The table below lists the mean nearest-neighbour distance, work function and surface energy of 7 films that contain silicon, as calculated with PBE in VASP.

\begin{tabular}{lrrrrr}
\hline
crystal & crystal structure & film & mean nearest-neighbour distance (Å) & work function (eV) & surface energy (J/m²) \\
\hline
CoNiSi2(100) & Pmn2\_1 & 7.9 Å & 2.2368 & 4.624 & 2.0 \\
Co2SiGe(100) & P2\_1 & 13.6 Å & 2.3371 & 4.519 & 1.4 \\
NiPdSiGe(100) & Pmn2\_1 & 10.1 Å & 2.3590 & 4.583 & 1.3 \\
PdPtSi2(010) & Pmc2\_1 & 12.2 Å & 2.4168 & 4.759 & 1.9 \\
ZrNiSi2(100) & Pmn2\_1 & 3.9 Å & 2.4286 & 4.346 & 1.5 \\
CePtSi2(001) & Cmcm & 8.5 Å & 2.5693 & 3.950 & 1.2 \\
SrSi(001) & Cmcm & 8.1 Å & 2.8258 & 2.948 & 0.7 \\
\hline
\end{tabular}

A larger work function is usually accompanied by a smaller mean nearest-neighbour distance in this table. Not every crystal fits. PdPtSi2(010) has a larger work function than Co2SiGe(100) (4.759 eV against 4.519 eV), but a larger mean nearest-neighbour distance (2.4168 Å against 2.3371 Å). The mean nearest-neighbour distance is largest for SrSi(001), with 2.8258 Å, and smallest for CoNiSi2(100), with 2.2368 Å.